### Distance to the site's neighbours, maximum atomic spin moment and change in volume per atom of point defects in crystals that contain barium

Listed below are distance to the site's neighbours, maximum atomic spin moment and change in volume per atom of 12 point defects in crystals that contain barium. Every value was calculated with PBE using VASP 6.6.1.

| crystal | crystal structure | defect | mean distance to neighbours (Å) | max. spin moment of an atom (μB) | change in volume (%) |
|---|---|---|---|---|---|
| BaTi2PbO6 | Imm2 | 25% Fe | 1.8704 | 3.1 | −0.177 |
| BaPtSb | P-6m2 | Fe-doped, cell of 24 atoms | 2.5772 | 2.7 | 0.127 |
| BaMn2As2 | I4/mmm | Pb-doped, cell of 25 atoms | 2.6596 | 2.3 | 3.033 |
| BaSrTi2O6 | Imm2 | V-doped, cell of 40 atoms | 1.9767 | 0.8 | −0.736 |
| BaCo2As2 | I4/mmm | 25% Zn | 2.4866 | 0.7 | 3.852 |
| BaTiO3 | R3m | 8.33% N | 2.0174 | 0.5 | 0.663 |
| BaZrO3 | Cmmm | 4.17% N, +0.8% biaxial strain in the (110) plane | 2.1648 | 0.5 | 0.097 |
| Ba2MgReO6 | Fm-3m | 8.33% N | 2.0118 | 0.4 | 0.639 |
| Ba2ScTaO6 | Amm2 | 16.7% P | 2.5544 | 0.3 | 19.395 |
| BaMgSe2 | R-3m | Bi-doped, cell of 28 atoms | 3.0370 | 0.3 | 2.587 |
| BaSeS | Cc | As-doped, cell of 24 atoms | 2.3853 | 0.2 | 1.854 |
| Ba2ZrPbO6 | P4/mmm | Al-doped, cell of 40 atoms | 1.9953 | 0.1 | −2.113 |

Crystals with a larger distance to the site's neighbours mostly have a larger change in volume per atom as well, though not without exceptions. Against the trend, the change in volume per atom of Fe-doped BaPtSb (0.127 %) is smaller than that of As-doped BaSeS (1.854 %), even though the distance to the site's neighbours of Fe-doped BaPtSb is larger, 2.5772 Å against 2.3853 Å.

The 7 crystals that contain oxygen have a mean distance to the site's neighbours of 2.0844 Å, the others one of 2.6291 Å. Fe-doped BaPtSb and Ba2ScTaO6 with 16.7% P have nearly the same distance to the site's neighbours, 2.5772 Å and 2.5544 Å, yet clearly different values of change in volume per atom: 0.127 % and 19.395 %. At the top of the range, Bi-doped BaMgSe2 reaches a distance to the site's neighbours of 3.0370 Å. At the bottom stands BaTi2PbO6 with 25% Fe with 1.8704 Å.